Each row of the table is one of 6 oxygen-doped crystals. The columns give distance to the site's neighbours, gap between filled and empty levels and change in volume per atom, calculated with PBE+D3(BJ) and the unnamed program.

| crystal | crystal structure | defect | mean distance to neighbours (Å) | gap between filled and empty levels (eV) | change in volume (%) |
|---|---|---|---|---|---|
| CaMgCl4 | C2/m | O-doped, cell of 36 atoms | 2.173 | 0.96 | -0.66 |
| SbI3Cl8 | P-1 | O-doped, cell of 36 atoms | 1.847 | 0.35 | -1.47 |
| Cd2BrCl3 | P3m1 | O-doped, cell of 24 atoms | 2.288 | 0.29 | -1.35 |
| Bi3Te2S | P-3m1 | O-doped, cell of 36 atoms | 2.335 | 0.07 | -1.75 |
| HfNCl | R-3m | O-doped, +1.6% biaxial strain in the (0001) plane, cell of 24 atoms | 2.178 | 0.00 | -0.21 |
| ZrPCl | P3m1 | O-doped, +2.4% biaxial strain in the (0001) plane, cell of 27 atoms | 2.119 | 0.00 | -0.87 |

Compare O-doped CaMgCl4 and O-doped HfNCl. Their distances to the site's neighbours are nearly equal, 2.173 Å and 2.178 Å. Their gaps between filled and empty levels differ clearly, 0.96 eV against 0.00 eV. We look for a trend between the distance to the site's neighbours and the gap between filled and empty levels. This table shows none.